# Calculated ionisation energy, minimum direct gap and electron affinity of films with (010) faces

The following table holds calculated ionisation energy, minimum direct gap and electron affinity for 10 films with (010) faces. GPAW 26.7.0 was used with WC for all of them. Before these calculations, all structures were relaxed with r2SCAN.

```
crystal          crystal structure             film  ionisation energy (eV)  minimum direct gap (eV)  electron affinity (eV)
Al4CO4(010)                 Cmc2_1            8.6 Å                   5.522                     0.58                     4.9
GaIn2SbAs2(010)               Imm2            6.4 Å                   4.555                     0.69                     4.3
GaIn2P3(010)                  Imm2            6.1 Å                   5.047                     1.01                     4.4
Sr3As4(010)                   Fdd2            4.4 Å                   3.387                     1.10                     2.3
Tl3AsSe2S(010)                  Cm            9.6 Å                   4.562                     1.35                     3.3
SiGe(010)                       Cm  3.9 Å, H-capped                   4.885                     2.09                     2.8
SiGeO4(010)                   Cmmm           12.3 Å                   7.791                     2.46                     5.3
SnSiO4(010)               P2_12_12            4.9 Å                   7.934                     2.99                     4.9
Li5AlO4(010)                  Pmmn            9.6 Å                   4.776                     3.28                     1.5
HfO2(010)                   Pca2_1           15.0 Å                   7.086                     3.73                     3.4
```

The electron affinity ranges from 1.5 eV for Li5AlO4(010) to 5.3 eV for SiGeO4(010). The electron affinity and the ionisation energy tend to rise together. There may be exceptions. An exception is GaIn2SbAs2(010). Its electron affinity of 4.3 eV is larger than the 2.8 eV of SiGe(010). Its ionisation energy of 4.555 eV is lower than the 4.885 eV of SiGe(010).